Results for point defects in crystals that contain hafnium: substitution energy and distance to the site's neighbours

Below: substitution energy and distance to the site's neighbours for 14 point defects in crystals that contain hafnium, as calculated with PET-OMAD-S in UPET.

| crystal | crystal structure | defect | substitution energy (eV) | mean distance to neighbours (Å) |
|---|---|---|---|---|
| Hf5Sb4 | P6_3/mcm | Zr-doped, cell of 36 atoms | -0.40 | 3.21 |
| ZrHfAl4C5 | R3m | Cl-doped, cell of 33 atoms | -0.83 | 2.68 |
| Zr3HfS8 | Pm | Y-doped, cell of 24 atoms | -0.01 | 2.72 |
| HfC | rock salt | Si-doped, cell of 54 atoms | 2.79 | 2.47 |
| HfTa2NbN4 | P-6m2 | Zr-doped, cell of 32 atoms | -0.17 | 2.26 |
| HfWO4 | Cmmm | In-doped, cell of 24 atoms | -1.46 | 2.18 |
| Hf2Ti2CN3 | P4/mmm | Si-doped, cell of 32 atoms | 3.15 | 2.38 |
| HfTaC2 | R-3m | Zr-doped, cell of 28 atoms | 0.09 | 2.30 |
| HfTi2O6 | C2 | Zr-doped, cell of 36 atoms | 0.24 | 1.95 |
| HfTi3Be4Si4 | P2/m | Nb-doped, cell of 24 atoms | 0.21 | 2.67 |
| HfAl3 | I4/mmm | Zr-doped, cell of 32 atoms | -0.38 | 2.88 |
| Hf2TiC3 | Cmmm | V-doped, cell of 24 atoms | 1.03 | 2.21 |
| HfTiSi4 | F222 | W-doped, cell of 36 atoms | 0.29 | 2.67 |
| HfTiSe4 | – | La-doped, sheet, cell of 36 atoms | 0.54 | 2.90 |

- Zr-doped Hf5Sb4 came out with the largest distance to the site's neighbours (3.21 Å), while Zr-doped HfTi2O6 had the smallest distance to the site's neighbours (1.95 Å).
- In this table, knowing the distance to the site's neighbours of a crystal said little about its substitution energy.
- The distance to the site's neighbours of In-doped HfWO4 (2.18 Å) was close to that of V-doped Hf2TiC3 (2.21 Å). Their substitution energy still differed clearly, at -1.46 eV against 1.03 eV.

The defects were neutral. Their energies were taken with atoms exchanged with the pure elements.